The table lists maximum zone-centre phonon frequency without LO shift and lattice parameter a for 7 crystals with the wurtzite structure, calculated with revPBE+D3 in SIESTA 5.4.2.

| crystal | max. phonon at Γ, no LO shift (cm⁻¹) | a (Å) |
|---|---|---|
| HgTe | 147.6 | 4.65 |
| HgSe | 179.5 | 4.43 |
| HgS | 291.4 | 4.22 |
| ZnSe | 226.0 | 4.03 |
| ZnS | 349.2 | 3.81 |
| ZnO | 519.5 | 3.29 |
| BN | 1125.9 | 2.55 |

The largest lattice parameter a belongs to HgTe, at 4.65 Å. The smallest belongs to BN, at 2.55 Å. Crystals with a larger lattice parameter a mostly have a lower maximum zone-centre phonon frequency without LO shift. The tendency does not hold for HgS and ZnSe. Although the lattice parameter a of HgS (4.22 Å) is larger than that of ZnSe (4.03 Å), its maximum zone-centre phonon frequency without LO shift (291.4 cm⁻¹) is higher than that of ZnSe (226.0 cm⁻¹). Mean lattice parameter a: 4.43 Å for the 3 crystals that contain mercury, 3.42 Å for the rest.